The following table holds in-plane Young's modulus and band gap of 6 single layers that contain sulfur, as computed with PBE+D4 in CP2K.

```
crystal  in-plane Young's modulus (N/m)  band gap (eV)
Al2SeS                             79.2          2.043
AlHSO                             151.6          4.066
GaTlSeS                            53.7          0.408
InS                                54.8          1.834
In2SeS                             52.3          1.707
GaInSeS                            61.4          1.259
```

Among these crystals, AlHSO shows the highest in-plane Young's modulus (151.6 N/m), while In2SeS shows the lowest (52.3 N/m). The table shows the band gap mostly following the in-plane Young's modulus: higher in-plane Young's modulus, larger band gap. GaTlSeS and In2SeS do not fit the tendency. With the higher in-plane Young's modulus (53.7 N/m against 52.3 N/m), GaTlSeS still has the smaller band gap (0.408 eV against 1.707 eV). We split the table: 3 crystals contain indium and average 56.2 N/m for the in-plane Young's modulus, the remaining ones 94.8 N/m.